Calculations with r2SCAN+D3(BJ) in GPAW provided the band gap, Fermi velocity and volume per atom of the 8 crystals that contain cadmium in the table. Values of the mean atomic mass were obtained from the formula, not from the calculations.

| crystal | band gap (eV) | mean Fermi velocity (×10⁵ m/s) | volume per atom (Å³) | mean atomic mass (u) |
|---|---|---|---|---|
| Cd2BiCl (R3m) | 0.000 | 3.811 | 33.6 | 117 |
| ZnCd (WC type) | 0.000 | 12.739 | 17.5 | 89 |
| CdSe (rock salt) | 0.000 | 3.144 | 22.5 | 96 |
| Cd2Si (antifluorite) | 0.000 | 9.253 | 21.5 | 84 |
| LiCd2Ge (F-43m) | 0.000 | 10.043 | 18.9 | 76 |
| SrCd (CsCl type) | 0.000 | 6.392 | 32.1 | 100 |
| CdAg (CsCl type) | 0.000 | 16.163 | 18.3 | 110 |
| Cd2AgAu (Heusler) | 0.000 | 15.195 | 18.3 | 132 |

Of the crystals in the table, Cd2BiCl has the largest volume per atom (33.6 Å³) and ZnCd the smallest volume per atom (17.5 Å³). Crystals with a larger volume per atom tend to have a lower Fermi velocity, although not without exception. Although the volume per atom of CdAg (18.3 Å³) is larger than that of ZnCd (17.5 Å³), the Fermi velocity of CdAg (16.163 ×10⁵ m/s) is higher than that of ZnCd (12.739 ×10⁵ m/s).